The table below lists the formation energy and elastic constant C11 of 10 crystals of three elements, calculated with MACE-MPA-0 in MACE.

```
crystal               formation energy (eV/atom)  C11 (GPa)
Mg5Se2S3 (R3m)                             -1.34       79.1
Y3Zn2Cu (P4/mmm)                           -0.32       95.0
NiSnC (half-Heusler)                        1.16       96.7
W4GeC3 (P-43m)                              0.65      143.5
LaAl7Au3 (R-3c)                            -0.52      162.2
Ag3Ir3Sb2 (P4mm)                            0.15      177.8
Ca3Zn2O5 (R-3m)                            -2.40      197.2
V6NiCu (Pm-3)                              -0.02      225.6
TaW6N7 (R-3)                               -0.14      367.1
HfTa2C3 (P-3m1)                            -0.82      640.8
```

At the upper end of the elastic constant C11 values is HfTa2C3 with 640.8 GPa. At the lower end is Mg5Se2S3 with 79.1 GPa. Comparing the formation energy with the elastic constant C11 across the table, no consistent relation emerges.